## Calculated values of density of states near the Fermi level and mean nearest-neighbour distance for films that contain nitrogen

The following table contains calculated density of states near the Fermi level and mean nearest-neighbour distance for 6 films that contain nitrogen. The calculations were done with PBE in VASP.

| crystal | crystal structure | film | DOS within 0.2 eV of the Fermi level (states/eV per atom) | mean nearest-neighbour distance (Å) |
|---|---|---|---|---|
| VN(11-20) | WC type | 6.9 Å | 0.69 | 1.99 |
| ZrWN2(11-20) | P-6m2 | 7.3 Å | 0.32 | 2.09 |
| HfTiCN(110) | P4/mmm | 4.4 Å | 0.34 | 2.14 |
| ScCu2IN2(100) | I-4m2 | 8.1 Å | 0.45 | 2.14 |
| HfN(110) | rock salt | 4.8 Å | 0.66 | 2.21 |
| Hf3CN2(100) | C2/m | 14.6 Å | 0.38 | 2.22 |

VN(11-20) has the highest density of states near the Fermi level in the table, at 0.69 states/eV per atom, while the lowest density of states near the Fermi level, 0.32 states/eV per atom, belongs to ZrWN2(11-20). For these crystals, knowing the density of states near the Fermi level says little about the mean nearest-neighbour distance.